Calculated with revPBE in GPAW, the band gap and mean nearest-neighbour distance of 13 single layers are collected in the table below.

```
crystal    band gap (eV)  mean nearest-neighbour distance (Å)
NiSnCl2O2           0.00                               2.2074
ZnAl2Se4            1.06                               2.4306
ReSeS               0.00                               2.4520
WMoSe4              1.41                               2.5522
HfSe2               0.74                               2.7030
ZrSe2               0.58                               2.7157
MoTe2               1.03                               2.7409
ScInTeSe2           0.40                               2.7958
HfWTe4              0.00                               2.8013
Sc2Te2Se            0.52                               2.8589
GeSb2Te4            0.30                               2.9978
Sb2Te3              0.65                               3.0659
Bi2Te2Se            0.89                               3.0923
```

With 3.0923 Å, Bi2Te2Se has the largest mean nearest-neighbour distance listed, while NiSnCl2O2 has the smallest at 2.2074 Å. For this set of crystals, mean nearest-neighbour distance and band gap vary without any clear connection. Close in mean nearest-neighbour distance (2.4306 Å and 2.4520 Å), ZnAl2Se4 and ReSeS are clearly apart in band gap (1.06 eV and 0.00 eV).